# Point defects in crystals that contain arsenic compared by outward shift of the neighbours and maximum shift of a host atom

For this exercise we calculated the outward shift of the neighbours and maximum shift of a host atom of 11 point defects in crystals that contain arsenic with PET-OMat-S+D3(BJ), using UPET, and collected the results in the table.

<table>
<tr><th>crystal</th><th>crystal structure</th><th>defect</th><th>mean outward shift of neighbours (Å)</th><th>max. shift of a host atom (Å)</th></tr>
<tr><td>AlGa2As3</td><td>P3m1</td><td>Al-on-Ga antisite (site 2 of 2), cell of 24 atoms</td><td>-0.007</td><td>0.008</td></tr>
<tr><td>ZnSiAs2</td><td>I-42d</td><td>Zn-on-Si antisite, −1% biaxial strain in the (001) plane, cell of 32 atoms</td><td>0.050</td><td>0.118</td></tr>
<tr><td>AlGaIn2As4</td><td>Pmm2</td><td>Al-on-As antisite (next to 2 Al and 2 Ga), cell of 32 atoms</td><td>0.048</td><td>0.122</td></tr>
<tr><td>GaInAsP</td><td>P3m1</td><td>Ga-on-In antisite, cell of 36 atoms</td><td>-0.136</td><td>0.143</td></tr>
<tr><td>Al2In4SbAs5</td><td>Cm</td><td>Sb-on-As antisite (site 4 of 5), cell of 36 atoms</td><td>0.134</td><td>0.164</td></tr>
<tr><td>Al3Ga3AsP5</td><td>P3m1</td><td>P vacancy (site 3 of 5), cell of 35 atoms</td><td>-0.203</td><td>0.256</td></tr>
<tr><td>Al3In2SbAs4</td><td>R3m</td><td>Al-on-As antisite (site 3 of 4), cell of 30 atoms</td><td>0.025</td><td>0.278</td></tr>
<tr><td>Al2Ga3SbAs4</td><td>Imm2</td><td>Ga vacancy (site 1 of 3), cell of 29 atoms</td><td>-0.277</td><td>0.300</td></tr>
<tr><td>Ga3In3As5P</td><td>P3m1</td><td>In vacancy (site 3 of 3), cell of 35 atoms</td><td>-0.468</td><td>0.519</td></tr>
<tr><td>In2AsP</td><td>R3m</td><td>In vacancy (next to 1 As and 3 P), cell of 27 atoms</td><td>-0.334</td><td>0.543</td></tr>
<tr><td>GaIn6As5P2</td><td>R3m</td><td>In vacancy (site 4 of 6), cell of 41 atoms</td><td>-0.311</td><td>0.627</td></tr>
</table>

Of the crystals in the table, the Sb-on-As antisite in Al2In4SbAs5 has the largest outward shift of the neighbours, 0.134 Å, and the In vacancy in Ga3In3As5P has the smallest, -0.468 Å. Crystals with a larger outward shift of the neighbours mostly have a smaller maximum shift of a host atom, although this is a tendency rather than a strict rule.

The Sb-on-As antisite in Al2In4SbAs5 and the Al-on-Ga antisite in AlGa2As3 go against this. The outward shift of the neighbours is larger for the Sb-on-As antisite in Al2In4SbAs5 (0.134 Å) than for the Al-on-Ga antisite in AlGa2As3 (-0.007 Å), whereas the maximum shift of a host atom of the Sb-on-As antisite in Al2In4SbAs5, 0.164 Å, is larger than that of the Al-on-Ga antisite in AlGa2As3, 0.008 Å. A second exception is the Al-on-As antisite in Al3In2SbAs4 compared with the Ga-on-In antisite in GaInAsP: the outward shift of the neighbours of the Al-on-As antisite in Al3In2SbAs4 is larger (0.025 Å against -0.136 Å), yet its maximum shift of a host atom is larger (0.278 Å against 0.143 Å). Averaged over the 5 crystals that contain phosphorus, the outward shift of the neighbours is -0.290 Å. For the remaining crystals the average is -0.005 Å.